### Point defects in crystals that contain titanium and their distance to the site's neighbours and change in volume per atom

The table below lists the distance to the site's neighbours and change in volume per atom of 8 point defects in crystals that contain titanium, calculated with PBE in VASP.

| crystal | crystal structure | defect | mean distance to neighbours (Å) | change in volume (%) |
|---|---|---|---|---|
| HfTiO4 | I-4m2 | N-doped, cell of 30 atoms | 2.09 | 0.4 |
| Ti2O3 | R-3c | 25% Zr | 2.15 | 6.1 |
| SrTi2PbO6 | P4mm | 25% Bi | 2.19 | 15.6 |
| Hf2TiNbN4 | P2/m | Zr-doped, cell of 32 atoms | 2.24 | 0.2 |
| Hf3TiCN3 | R3m | 8.33% B | 2.25 | 1.1 |
| ZrTi4N5 | Immm | 12.5% Bi | 2.37 | 7.2 |
| Ti3NiSi4 | Pm | 12.5% As | 2.61 | 0.7 |
| TiRu | CsCl type | 12.5% W | 2.68 | 0.3 |

At 15.6 %, the change in volume per atom of SrTi2PbO6 with 25% Bi is the largest in the table, while Zr-doped Hf2TiNbN4 has the smallest, 0.2 %. No clear connection between distance to the site's neighbours and change in volume per atom appears in these data. Averaged over the 3 crystals that contain oxygen, the change in volume per atom is 7.4 %, compared with 1.9 % for the rest.